# Crystals that contain silicon and their calculated band gap and formation energy

For 10 crystals that contain silicon, the band gap and formation energy given below were calculated at the PBE+D3(BJ) level using CP2K.

| crystal | band gap (eV) | formation energy (eV/atom) |
|---|---|---|
| CaSi (Cmcm) | 0.0 | -0.5913 |
| ZnSiO3 (Cm) | 1.0 | -1.9867 |
| MgSiO3 (R3c) | 5.2 | -2.6541 |
| Si5PbC6 (P31m) | 2.2 | 0.0320 |
| SiGeO4 (C222_1) | 4.1 | -2.1034 |
| BaSiN2 (R3m) | 0.9 | -0.3407 |
| SiGeSn2O8 (Imm2) | 1.2 | -1.7529 |
| SiGe4Sn3 (P3m1) | 0.0 | 0.0920 |
| SiGeSn2 (P-4m2) | 0.0 | 0.1159 |
| Si2Ge5C5 (Pm) | 0.0 | 0.4738 |

Of all entries, the formation energy is highest for Si2Ge5C5, at 0.4738 eV/atom, and lowest for MgSiO3, at -2.6541 eV/atom. Band gap and formation energy broadly run against each other in this set, with a larger band gap usually matched by a lower formation energy. The tendency does not hold for Si5PbC6 and CaSi. Although Si5PbC6 has a larger band gap (2.2 eV, against 0.0 eV for CaSi), its formation energy of 0.0320 eV/atom is higher than the -0.5913 eV/atom of CaSi. For the 4 crystals that contain oxygen, the formation energy averages -2.1243 eV/atom. The remaining crystals average -0.0364 eV/atom.